## Films with (100) faces that contain selenium: minimum direct gap, ionisation energy and electron affinity

Calculated minimum direct gap, ionisation energy and electron affinity (method LDA, code CP2K) are tabulated for 9 films with (100) faces that contain selenium. Geometries were taken from a prior relaxation with PBEsol.

| crystal | crystal structure | film | minimum direct gap (eV) | ionisation energy (eV) | electron affinity (eV) |
|---|---|---|---|---|---|
| Zr3Se2O4(100) | – | 8 Å, Se at the surface | 0.9 | 5.77 | 5.2 |
| Zn3CdHgSe5(100) | Imm2 | 4.1 Å | 1.8 | 5.54 | 3.8 |
| Pb5Te2Se3(100) | C2/m | 19.1 Å | 0.7 | 4.94 | 4.3 |
| Zn5Se2S3(100) | C2 | 4.3 Å | 2.1 | 6.11 | 4.1 |
| Te8Se(100) | C2 | 11.1 Å | 0.6 | 5.04 | 4.4 |
| MgCd2Se3(100) | I-4m2 | 4.3 Å | 2.2 | 6.05 | 3.9 |
| Zn5TeSeS3(100) | Imm2 | 7.9 Å | 1.5 | 5.25 | 3.8 |
| ZrSe2(100) | P2_1/c | 19.2 Å | 0.2 | 5.73 | 5.5 |
| GaInSe2(100) | Pmn2_1 | 4.0 Å | 1.1 | 5.52 | 4.7 |

Electron affinity and minimum direct gap mostly move in opposite directions in this set. Zr3Se2O4(100) and Te8Se(100) do not follow this: Zr3Se2O4(100) has the larger electron affinity (5.2 eV against 4.4 eV), but its minimum direct gap is larger (0.9 eV against 0.6 eV).

A further exception: Zn5Se2S3(100) has the larger electron affinity (4.1 eV against 3.8 eV for Zn5TeSeS3(100)), yet its minimum direct gap is larger (2.1 eV against 1.5 eV). The mean electron affinity is 3.9 eV for the 3 crystals that contain zinc and 4.7 eV for all others.